I computed the volume per atom and formation energy for 8 crystals that contain fluorine with PBE+U, using VASP 6.6.1, and collect the results in the following table.

```
crystal    structure  volume per atom (Å³)  formation energy (eV/atom)
Co3HgOF6      Cmc2_1                 12.39                      -1.883
ZnCrAgF6      P4_2nm                 13.66                      -2.464
K2ZnNiF6      P4/mmm                 13.76                      -2.750
FeHgF4        I4/mcm                 13.76                      -2.092
VTeO3F        P2_1/m                 14.22                      -2.124
Na4MnCuF8     P4/mmm                 14.36                      -2.664
BaCr2F8         I422                 15.40                      -3.143
EuAlClF4        Pmmn                 15.67                      -3.683
```

Crystals with a higher formation energy mostly have a smaller volume per atom. The tendency does not hold for FeHgF4 and ZnCrAgF6: although the formation energy of FeHgF4 (-2.092 eV/atom) is higher than that of ZnCrAgF6 (-2.464 eV/atom), the volume per atom of FeHgF4 (13.76 Å³) is larger than that of ZnCrAgF6 (13.66 Å³). The volume per atom is largest for EuAlClF4, with 15.67 Å³, and smallest for Co3HgOF6, with 12.39 Å³.